SIESTA was used with PBE to calculate formation energy and density of states near the Fermi level. The calculations cover 13 crystals of three elements. The table below gives the results. The mean atomic mass is not a calculated result. It follows directly from the chemical formula.

| crystal | formation energy (eV/atom) | DOS within 0.2 eV of the Fermi level (states/eV per atom) | mean atomic mass (u) |
|---|---|---|---|
| MgCrF4 (Cmmm) | -3.05 | 0.479 | 25.38 |
| LiNiO2 (P4/mmm) | -1.24 | 0.742 | 24.41 |
| MoSO (Cmmm) | -1.14 | 0.501 | 48.00 |
| TiAlN (P31m) | -0.85 | 0.406 | 29.62 |
| TiNbC2 (P4/mmm) | -0.82 | 0.326 | 41.20 |
| Al3AsN2 (P3m1) | -0.79 | 0.176 | 30.65 |
| TiTa2Si6 (C222) | -0.54 | 0.242 | 64.25 |
| CoNiSi2 (Pmn2_1) | -0.52 | 0.364 | 43.45 |
| CaCu2Ge2 (I4/mmm) | -0.37 | 0.319 | 62.49 |
| PdRuSi4 (P4/mmm) | -0.24 | 0.359 | 53.30 |
| In5AsN4 (Imm2) | 0.02 | 0.096 | 70.50 |
| NiIrRu (P3m1) | 0.07 | 1.424 | 117.33 |
| Co3Ni3Cu2 (R-3m) | 0.16 | 1.341 | 60.00 |

No clear tendency links the density of states near the Fermi level to the mean atomic mass in these data. The 4 crystals that contain nickel have a mean density of states near the Fermi level of 0.968 states/eV per atom. The other crystals have a mean density of states near the Fermi level of 0.323 states/eV per atom. For NiIrRu, the density of states near the Fermi level is 1.424 states/eV per atom. No other crystal in the table reaches this value. At the other end, In5AsN4 has the lowest density of states near the Fermi level, 0.096 states/eV per atom.